## Crystals that contain antimony: band gap and maximum zone-centre phonon frequency without LO shift

We calculate the band gap and maximum zone-centre phonon frequency without LO shift of 7 crystals that contain antimony with PBE, using CP2K 2026.2, and collect the results below. Calculations like these leave open whether every listed crystal can be made, and some exist only on paper.

```
crystal	band gap (eV)	max. phonon at Γ, no LO shift (cm⁻¹)
Al2GaSb3 (P3m1)	0.4	315.61
YGeSbS4 (I-4m2)	0.2	248.13
Ca3SbP (Pmm2)	0.3	264.34
MnNiSb (half-Heusler)	0.0	228.42
GaIn2Sb2As (P3m1)	0.0	219.91
AlIn2Sb3 (I-4m2)	0.0	296.14
Al4SbAs2P (Pm)	0.7	393.54
```

Crystals that contain aluminium, 3 in all, average 0.4 eV in band gap, against 0.1 eV for the remainder. In general, where the maximum zone-centre phonon frequency without LO shift is higher, the band gap is larger too. The trend fails for AlIn2Sb3 against YGeSbS4: AlIn2Sb3 leads in maximum zone-centre phonon frequency without LO shift (296.14 cm⁻¹ against 248.13 cm⁻¹), but its band gap is smaller (0.0 eV against 0.2 eV).